Calculated values of lattice parameter a and minimum optical phonon frequency are given below for 6 crystals of space group R-3c. All were obtained with PBEsol in the unnamed code.

```
crystal  a (Å)  min. optical phonon at Γ (cm⁻¹)
In2O3    5.513                            121.8
ScAlO3   5.119                           -204.2
Al2O3    4.774                            297.6
LaAuO3   5.966                           -158.9
LuAlO3   5.226                            -82.5
LaAlO3   5.353                             28.0
```

At the ends of the range of the lattice parameter a stand LaAuO3 (5.966 Å) and Al2O3 (4.774 Å). A clear connection between the lattice parameter a and the minimum optical phonon frequency is not apparent in these data. A negative value in the phonon frequency table is to be read as an imaginary frequency. It shows that the structure cannot be regarded as stable in this form.